## Calculated lattice parameter b and density of states near the Fermi level of crystals of space group Cmmm that contain carbon

Using the unnamed code, we computed the lattice parameter b and density of states near the Fermi level of 10 crystals of space group Cmmm that contain carbon at the r2SCAN+SOC level. The results are listed in the table.

| crystal | b (Å) | DOS within 0.2 eV of the Fermi level (states/eV per atom) |
|---|---|---|
| Ti4CN3 | 8.520 | 0.36 |
| Zr3TaC4 | 9.277 | 0.19 |
| W4C3 | 8.645 | 0.33 |
| Zr3VC4 | 9.132 | 0.33 |
| V4C3 | 8.239 | 0.58 |
| Zr3NbC4 | 9.290 | 0.22 |
| Ti4C3 | 8.600 | 0.44 |
| Zr4CN3 | 9.236 | 0.29 |
| Hf4CN3 | 9.102 | 0.26 |
| Mo4C3 | 8.561 | 0.41 |

The density of states near the Fermi level and the lattice parameter b are inversely correlated: where the density of states near the Fermi level is higher, the lattice parameter b is usually smaller. For Ti4C3 and Ti4CN3 the trend is reversed: Ti4C3 has the higher density of states near the Fermi level of the two (0.44 states/eV per atom against 0.36 states/eV per atom), while its lattice parameter b is larger (8.600 Å against 8.520 Å). Along the series Zr3VC4 9.132 Å, Zr3NbC4 9.290 Å, Zr3TaC4 9.277 Å, in which a single element is replaced by the next member down its group, the lattice parameter b does not change monotonically. With a lattice parameter b of 9.290 Å, Zr3NbC4 stands at the upper end of the range, while V4C3, at 8.239 Å, marks the lower end. The 4 crystals that contain zirconium have a mean lattice parameter b of 9.234 Å, compared with 8.611 Å for the remaining crystals.